Calculated surface energy, density of states near the Fermi level, mean nearest-neighbour distance and work function across films with (10-10) faces

Here we compare 16 films with (10-10) faces by their surface energy, density of states near the Fermi level, mean nearest-neighbour distance and work function. Every value comes from a PBEsol calculation in Quantum ESPRESSO.

<table>
<tr><th>crystal</th><th>crystal structure</th><th>film</th><th>surface energy (J/m²)</th><th>DOS within 0.2 eV of the Fermi level (states/eV per atom)</th><th>mean nearest-neighbour distance (Å)</th><th>work function (eV)</th></tr>
<tr><td>InNi(10-10)</td><td>P6/mmm</td><td>7.5 Å</td><td>1.302</td><td>0.67</td><td>2.5572</td><td>4.21</td></tr>
<tr><td>Al6Co2NiRu3(10-10)</td><td>P-3m1</td><td>3.6 Å</td><td>2.784</td><td>0.86</td><td>2.3909</td><td>4.52</td></tr>
<tr><td>Be2Fe(10-10)</td><td>P6_3/mmc</td><td>10.8 Å</td><td>3.239</td><td>0.44</td><td>2.1421</td><td>4.86</td></tr>
<tr><td>Ti2O(10-10)</td><td>CdI2 type</td><td>15.3 Å</td><td>2.886</td><td>0.92</td><td>2.0718</td><td>3.70</td></tr>
<tr><td>YMgTl(10-10)</td><td>P-62m</td><td>6.5 Å</td><td>1.281</td><td>1.11</td><td>2.9416</td><td>3.28</td></tr>
<tr><td>CuAuSn2(10-10)</td><td>P-3m1</td><td>14.7 Å</td><td>0.833</td><td>0.44</td><td>2.6403</td><td>4.33</td></tr>
<tr><td>Pb(10-10)</td><td>hcp</td><td>17.9 Å</td><td>0.390</td><td>0.57</td><td>3.3739</td><td>3.79</td></tr>
<tr><td>MoN(10-10)</td><td>NiAs type</td><td>10.0 Å</td><td>1.671</td><td>0.75</td><td>2.1104</td><td>4.27</td></tr>
<tr><td>ZnAu(10-10)</td><td>NiAs type</td><td>13.6 Å</td><td>0.741</td><td>0.29</td><td>2.5795</td><td>4.10</td></tr>
<tr><td>TaNbN2(10-10)</td><td>P-3m1</td><td>7.5 Å</td><td>2.409</td><td>0.46</td><td>2.1400</td><td>4.30</td></tr>
<tr><td>Al3Pt2(10-10)</td><td>P-3m1</td><td>10.9 Å</td><td>2.136</td><td>0.28</td><td>2.4811</td><td>4.75</td></tr>
<tr><td>Pt2Si(10-10)</td><td>P-62m</td><td>5.6 Å</td><td>1.870</td><td>0.40</td><td>2.3773</td><td>5.24</td></tr>
<tr><td>Sc2In(10-10)</td><td>P6_3/mmc</td><td>17.3 Å</td><td>1.410</td><td>1.13</td><td>2.9339</td><td>3.78</td></tr>
<tr><td>TiNbC2(10-10)</td><td>R-3m</td><td>4.5 Å</td><td>4.287</td><td>0.72</td><td>2.0238</td><td>4.19</td></tr>
<tr><td>ZrTi(10-10)</td><td>P-3m1</td><td>10.5 Å</td><td>1.877</td><td>1.51</td><td>2.8583</td><td>3.92</td></tr>
<tr><td>Y2In(10-10)</td><td>P6_3/mmc</td><td>9.2 Å</td><td>1.192</td><td>0.96</td><td>3.0917</td><td>3.54</td></tr>
</table>

ZrTi(10-10) has the highest density of states near the Fermi level in the table, 1.51 states/eV per atom, while Al3Pt2(10-10) has the lowest, 0.28 states/eV per atom. The table shows an opposing tendency: a larger work function usually goes with a lower density of states near the Fermi level.

Compare Al6Co2NiRu3(10-10) with ZnAu(10-10). The work function is larger for Al6Co2NiRu3(10-10), 4.52 eV against 4.10 eV, and still the density of states near the Fermi level of Al6Co2NiRu3(10-10) is higher: 0.86 states/eV per atom against 0.29 states/eV per atom. Compare Pb(10-10) and Sc2In(10-10): almost equal in work function (3.79 eV and 3.78 eV), they part ways in density of states near the Fermi level (0.57 states/eV per atom and 1.13 states/eV per atom).